# Outward shift of the neighbours, maximum shift of a host atom and defect formation energy of point defects in crystals that contain niobium

Here are 10 point defects in crystals that contain niobium. Their outward shift of the neighbours, maximum shift of a host atom and defect formation energy were calculated with PBE+D3(BJ) in GPAW.

```
crystal    crystal structure                                                                             defect  mean outward shift of neighbours (Å)  max. shift of a host atom (Å)  defect formation energy (eV)
TaNbTe2S2              P-6m2                                                       Nb vacancy, cell of 23 atoms                                 -0.04                           0.09                           2.0
NbW3S8                 P-6m2                                          S vacancy (site 3 of 4), cell of 35 atoms                                 -0.02                           0.03                           3.6
NbWSeS3                 P3m1  S vacancy (site 3 of 3), +2% biaxial strain in the (0001) plane, cell of 23 atoms                                 -0.02                           0.05                           4.1
NbS2Cl2                 C2/m                                                       Nb vacancy, cell of 29 atoms                                 -0.01                           0.38                           5.5
NbW2MoS8                P3m1                                   Mo-on-W antisite (site 1 of 2), cell of 36 atoms                                  0.00                           0.01                          -0.2
Nb3Cl8                 P-3m1                                         Cl vacancy (site 4 of 4), cell of 43 atoms                                  0.04                           0.11                           4.2
NbMo3S8                P-6m2                                         Mo vacancy (site 1 of 2), cell of 35 atoms                                  0.06                           0.11                           6.9
NbS2                P6_3/mmc                                                        S vacancy, cell of 23 atoms                                  0.15                           0.36                           2.7
NbSe2                  P-6m2                                         Se vacancy (site 3 of 4), cell of 35 atoms                                  0.25                           0.57                           2.8
TaNbTe4                P-6m2                                        Te vacancy (next to 3 Nb), cell of 23 atoms                                  0.25                           0.44                           2.4
```

The maximum shift of a host atom and the outward shift of the neighbours tend to move together: larger maximum shift of a host atom, larger outward shift of the neighbours. One exception is the Nb vacancy in TaNbTe2S2. Its maximum shift of a host atom is larger than that of the Mo-on-W antisite in NbW2MoS8 (0.09 Å vs 0.01 Å), but its outward shift of the neighbours is smaller (-0.04 Å vs 0.00 Å).

The Mo vacancy in NbMo3S8 and the Nb vacancy in NbS2Cl2 go against the trend too. The maximum shift of a host atom is larger for the Nb vacancy in NbS2Cl2 (0.38 Å against 0.11 Å), but the outward shift of the neighbours of the Nb vacancy in NbS2Cl2 is smaller (-0.01 Å against 0.06 Å). The 3 crystals that contain tungsten have a mean maximum shift of a host atom of 0.03 Å, the others 0.29 Å. These are neutral defects. Atoms added or removed are taken from or put into the pure elements.